Listed here are the volume per atom and electron mean free path at 300 K of 8 crystals that contain nitrogen, as obtained from PBEsol calculations run in the unnamed plane-wave code.

```
crystal            volume per atom (Å³)  electron mean free path at 300 K (nm)
NbW2CN2 (Amm2)                     10.4                                   5.93
Hf2InN (P6_3/mmc)                  16.4                                   8.37
TiTa2NbN4 (Pmm2)                   10.4                                   6.39
Ti3NbN4 (Pm-3m)                     9.6                                   2.85
HfTiCN (R3m)                       10.8                                   7.56
NbMo2CN2 (P3m1)                    10.3                                   6.32
TiTaN2 (P-6m2)                      9.9                                   5.89
HfTi2VN4 (Pmm2)                     9.6                                   3.55
```

The longest electron mean free path at 300 K in the table belongs to Hf2InN, at 8.37 nm. The shortest belongs to Ti3NbN4, at 2.85 nm. As a rule, the volume per atom is larger where the electron mean free path at 300 K is longer, though the rule is not strict.

Compare NbMo2CN2 with NbW2CN2. The electron mean free path at 300 K of NbMo2CN2 is longer (6.32 nm against 5.93 nm), while its volume per atom is smaller (10.3 Å³ against 10.4 Å³), contrary to the tendency. If we separate the 5 crystals that contain titanium from the rest, their mean electron mean free path at 300 K is 5.25 nm, against 6.87 nm for the rest.